# Crystals that contain silicon, product of resistivity and mean free path and formation energy

Here are 9 crystals that contain silicon. Their product of resistivity and mean free path and formation energy were calculated with r2SCAN in the unnamed code.

```
crystal            resistivity × mean free path (×10⁻¹⁶ Ω m²)  formation energy (eV/atom)
TaNi2Si2 (I4/mmm)                                      13.636                     -0.5146
Ti3MoSi2 (P-3m1)                                       13.869                     -0.6012
MoSiC2 (R3m)                                           20.348                      0.2183
ZrNi2Si2 (I4/mmm)                                       9.644                     -0.8468
VSiC2 (R3m)                                            14.925                     -0.0387
WSiC2 (R3m)                                            16.188                      0.2445
HfNi2Si2 (I4/mmm)                                       9.724                     -0.7743
NbSiC2 (R3m)                                           14.512                      0.0240
NbNi2Si2 (I4/mmm)                                      14.573                     -0.6009
```

The formation energy ranges from -0.8468 eV/atom for ZrNi2Si2 to 0.2445 eV/atom for WSiC2. The product of resistivity and mean free path and the formation energy tend to move together: larger product of resistivity and mean free path, higher formation energy. One exception is Ti3MoSi2. Its product of resistivity and mean free path is larger than that of TaNi2Si2 (13.869 ×10⁻¹⁶ Ω m² vs 13.636 ×10⁻¹⁶ Ω m²), but its formation energy is lower (-0.6012 eV/atom vs -0.5146 eV/atom). For the 4 entries that contain carbon, the formation energy averages 0.1120 eV/atom. The remaining ones average -0.6676 eV/atom.